Calculated band gaps of crystals that contain scandium

For 19 crystals that contain scandium, the table gives the band gaps. The calculations used HSE06 as implemented in VASP. Structural relaxation had been done with PBE before these calculations. The column for mean atomic mass is derived from the formula alone.

```
crystal	structure	mean atomic mass (u)	band gap (eV)
ScF3	R-3c	25.49	8.7
LaSc2GaO6	R3	39.45	6.1
ScGaO3	Pnma	32.54	5.7
LaScAs2O8	I-4m2	38.48	5.2
Cs2ScInF6	Fm-3m	53.96	5.2
CsRbKScH6	F-43m	30.85	4.3
LaScO3	cubic perovskite	46.37	4.2
ScGa2InO6	R3	39.52	4.2
ScAlIn2O6	R3	39.76	4.0
ScAlCu2O4	P-3m1	32.88	3.3
ScPb2BiO6	Fm-3m	76.43	3.2
ScAlInN3	Imm2	38.13	3.1
RbScPBr	R3m	60.33	3.0
ScAlN2	P4/mmm	24.99	1.9
ScInPN	P3m1	51.19	1.5
YSc8InN10	P-1	35.17	1.5
Sc3InN4	P4/mmm	38.21	1.4
Sc2GeSnTe5	Cm	102.14	1.0
Na2LiSc3S6	P2/m	31.68	1.0
```

The band gap shows no clear trend with the mean atomic mass. For the 5 crystals that contain nitrogen, the mean band gap is 1.9 eV, against 4.2 eV for the rest. With almost equal mean atomic masses (38.48 u and 38.21 u), LaScAs2O8 and Sc3InN4 still differ in band gap: 5.2 eV against 1.4 eV.